This table collects volume per atom and density for 8 crystals that contain tin, each calculated with rev-vdW-DF2 in Quantum ESPRESSO 7.5.

```
crystal,volume per atom (Å³),density (g/cm³)
ZnCu2SnO4 (P4mm),13.90,5.60
SnO (rock salt),16.48,6.79
SnC (P3m1),16.72,6.49
SnS (rock salt),24.53,5.10
Ge5Sn3Se8 (Cm),24.98,5.61
SnPbSeS (Pm),26.92,6.74
SnSe (rock salt),27.34,6.01
SnTe2 (CdI2 type),31.24,6.63
```

The highest density in the table belongs to SnO, at 6.79 g/cm³, and the lowest to SnS, at 5.10 g/cm³. Volume per atom does not follow density in any clear way here. Dividing the mean atomic mass in u by the volume per atom in Å³ and multiplying by 1.6605 gives the density in g/cm³.